# Maximum shift of a host atom, defect formation energy and outward shift of the neighbours for a set of point defects in crystals that contain nitrogen

We calculated the maximum shift of a host atom, defect formation energy and outward shift of the neighbours of 10 point defects in crystals that contain nitrogen with MACE-MPA-0. The calculations used MACE 0.3.16. The table gives the results.

```
crystal    crystal structure                                                                     defect  max. shift of a host atom (Å)  defect formation energy (eV)  mean outward shift of neighbours (Å)
ZrHf3CN3                Pmm2                                               Zr vacancy, cell of 31 atoms                            0.1                          3.58                                  0.04
YSc2In2N5               C2/m                                        Sc-on-In antisite, cell of 30 atoms                            0.1                         -4.46                                 -0.05
Si3N4                   P31c                                  N vacancy (site 4 of 4), cell of 27 atoms                            0.1                          2.62                                 -0.10
Si3Ge3N8                  R3                                 N vacancy (next to 3 Ge), cell of 27 atoms                            0.1                          1.68                                 -0.11
ZrTiN2                  C2/m                                 Ti vacancy (site 1 of 2), cell of 23 atoms                            0.1                          2.54                                  0.12
ScAlInN3                P3m1                        N vacancy (next to 3 In and 1 Sc), cell of 47 atoms                            0.2                          1.04                                 -0.12
YScInN3                 Imm2                                               In vacancy, cell of 29 atoms                            0.2                          2.86                                  0.14
AlBPN                   P3m1  B-on-P antisite, −1% biaxial strain in the (0001) plane, cell of 36 atoms                            0.2                          1.60                                 -0.14
GaInN2                  P3m1                        N vacancy (next to 1 Ga and 3 In), cell of 35 atoms                            0.2                          1.08                                 -0.13
SiGeSnN4                Imma                                               Sn vacancy, cell of 27 atoms                            0.5                          5.11                                  0.22
```

Crystals with a larger outward shift of the neighbours tend to have a higher defect formation energy. The Sc-on-In antisite in YSc2In2N5 and the B-on-P antisite in AlBPN go against this trend. The outward shift of the neighbours of the Sc-on-In antisite in YSc2In2N5 is larger (-0.05 Å against -0.14 Å). Yet its defect formation energy is lower: -4.46 eV against 1.60 eV. On average, the defect formation energy is -0.19 eV for the 3 crystals that contain scandium. For the rest, it is 2.60 eV. The defect formation energy ranges from -4.46 eV for the Sc-on-In antisite in YSc2In2N5 to 5.11 eV for the Sn vacancy in SiGeSnN4. All defects are neutral. Their energies refer to atoms exchanged with the pure elements.